The table below lists the density and effective electron mass of 7 crystals that contain tin, which I calculated with r2SCAN in VASP 6.6.1. The mean atomic mass in the table is not a calculated result. It follows from the formula.

| crystal | structure | density (g/cm³) | electron mass (mₑ) | mean atomic mass (u) |
|---|---|---|---|---|
| BaZr2SnO6 | Cmcm | 6.01 | 0.7 | 53.45 |
| Mg2GeSnO6 | C2/m | 5.59 | 0.3 | 33.59 |
| Ag3SnP7 | P2_1/m | 4.97 | 0.4 | 59.92 |
| K2SnI6 | P2_1/c | 4.15 | 0.7 | 106.48 |
| BaSrSn | half-Heusler | 4.09 | 1.0 | 114.55 |
| SnSiO4 | C222_1 | 3.63 | 0.5 | 35.13 |
| Cs2GeSnCl6 | Pm | 3.14 | 2.0 | 66.99 |

On the whole, the mean atomic mass is higher where the effective electron mass is larger. BaZr2SnO6 and Ag3SnP7 go against this. BaZr2SnO6 has the larger effective electron mass of the two, 0.7 mₑ compared with 0.4 mₑ, but its mean atomic mass, 53.45 u, is lower than the 59.92 u of Ag3SnP7. I get the largest effective electron mass for Cs2GeSnCl6, at 2.0 mₑ, and the smallest effective electron mass for Mg2GeSnO6, at 0.3 mₑ. Averaged over the 3 crystals that contain oxygen, the effective electron mass is 0.5 mₑ. For the rest it is 1.0 mₑ.